# Table of minimum direct gap and effective hole mass for crystals that contain sulfur

The minimum direct gap and effective hole mass were calculated for 10 crystals that contain sulfur. The method is GLLB-SC. The program is GPAW. Relaxation of the structures was done earlier, with PBEsol.

```
crystal	minimum direct gap (eV)	hole mass (mₑ)
Zn2Be2SeS3 (P3m1)	3.87	0.47
B2CS (R3m)	3.75	0.40
HfTiSe2S2 (C2)	2.83	1.09
Zn3Cd3SeS5 (Cm)	2.57	0.42
ZnHgPbS3 (P3m1)	1.90	0.54
MgHgS2 (P3m1)	1.87	0.43
ZnCd2SeS2 (P3m1)	1.65	0.43
MgZn5Te3S3 (P3m1)	1.11	0.31
CdHgS2 (P-4m2)	1.11	0.23
Pb4SeS3 (Pm)	0.83	0.14
```

The effective hole mass is largest for HfTiSe2S2 (1.09 mₑ) and smallest for Pb4SeS3 (0.14 mₑ). The minimum direct gap and the effective hole mass tend to rise together. A larger minimum direct gap mostly goes with a larger effective hole mass. One exception is B2CS. It has a larger minimum direct gap than ZnHgPbS3 (3.75 eV against 1.90 eV), but a smaller effective hole mass (0.40 mₑ against 0.54 mₑ).